Crystals that contain zirconium compared by formation energy and mean nearest-neighbour distance

For 11 crystals that contain zirconium, the following table gives the formation energy and mean nearest-neighbour distance as calculated with PBE in Quantum ESPRESSO.

```
crystal              formation energy (eV/atom)  mean nearest-neighbour distance (Å)
ZrHfNb2O8 (P2/m)                          -2.82                                2.175
ZrTiPb2O6 (I4mm)                          -2.39                                2.050
ZrTi2N3 (P-3m1)                           -1.70                                2.169
Zr3Hf4C3N4 (I4mm)                         -1.46                                2.288
ZrTiVN3 (P-3m1)                           -1.44                                2.140
Zr4HfTi3Si8 (Pm)                          -0.85                                2.558
ZrTiSi2 (Pmn2_1)                          -0.84                                2.545
ZrVSi (P4/nmm)                            -0.77                                2.617
Zr4Co4BiSb3 (P-43m)                       -0.66                                2.644
Zr2Pt2Si3Ge (Pm)                          -0.66                                2.570
Zr3Hf (Cu3Au type)                         0.04                                3.193
```

The formation energy and the mean nearest-neighbour distance mostly go up together in this table: a higher formation energy usually comes with a larger mean nearest-neighbour distance. Not every crystal fits, though. ZrTiVN3 has a higher formation energy than ZrHfNb2O8 (-1.44 eV/atom against -2.82 eV/atom), yet a smaller mean nearest-neighbour distance (2.140 Å against 2.175 Å). Of all the crystals in the table, Zr3Hf has the largest mean nearest-neighbour distance at 3.193 Å, while ZrTiPb2O6 has the smallest mean nearest-neighbour distance at 2.050 Å.